For 13 crystals of four elements, the effective hole mass, band gap and effective electron mass were calculated with PBE, using SIESTA 5.4.2. The table collects the results. Mean atomic masses are given by the formula of each crystal and are not results of the calculations.

| crystal | structure | mean atomic mass (u) | hole mass (mₑ) | band gap (eV) | electron mass (mₑ) |
|---|---|---|---|---|---|
| Li3Al2GaO6 | C2/m | 20.04 | 1.4 | 4.708 | 0.50 |
| Mg8ZnCdO10 | P2/m | 26.61 | 1.1 | 2.710 | 0.37 |
| ZrHfSi2O8 | I-4m2 | 37.82 | 2.3 | 4.537 | 2.10 |
| SrScGaO4 | I4mm | 38.04 | 1.7 | 3.108 | 1.10 |
| LuYAl2O6 | I-42m | 41.38 | 1.1 | 3.818 | 0.71 |
| MgCdGe2O4 | Pm | 43.25 | 1.5 | 1.026 | 0.61 |
| Al2CuAuO4 | P-6m2 | 47.31 | 0.5 | 1.043 | 0.63 |
| MgZnCd2O4 | Pm | 47.31 | 0.4 | 0.573 | 0.14 |
| Y2ScInN4 | R3m | 49.20 | 0.4 | 0.846 | 0.37 |
| Sr2CaHf2O7 | I4mm | 57.02 | 1.4 | 3.548 | 0.50 |
| NaBiSO | I4_1md | 70.01 | 0.3 | 0.503 | 0.40 |
| Na2TaNbSe6 | R3 | 79.37 | 0.7 | 0.687 | 0.55 |
| ZnHg2Pb3Te6 | P3m1 | 154.48 | 0.3 | 0.465 | 0.20 |

Crystals with a larger effective hole mass mostly have a larger effective electron mass as well. Li3Al2GaO6 and Al2CuAuO4 go against the tendency. With 1.4 mₑ against 0.5 mₑ, the effective hole mass of Li3Al2GaO6 is larger, while its effective electron mass, 0.50 mₑ, is smaller than that of Al2CuAuO4, 0.63 mₑ. Another exception: MgCdGe2O4 has a larger effective hole mass than LuYAl2O6 (1.5 mₑ against 1.1 mₑ), yet its effective electron mass is smaller, 0.61 mₑ compared with 0.71 mₑ. Among the 3 crystals that contain zinc, the mean effective electron mass is 0.24 mₑ. The other crystals give a mean of 0.75 mₑ. The effective electron mass ranges from 0.14 mₑ for MgZnCd2O4 to 2.10 mₑ for ZrHfSi2O8.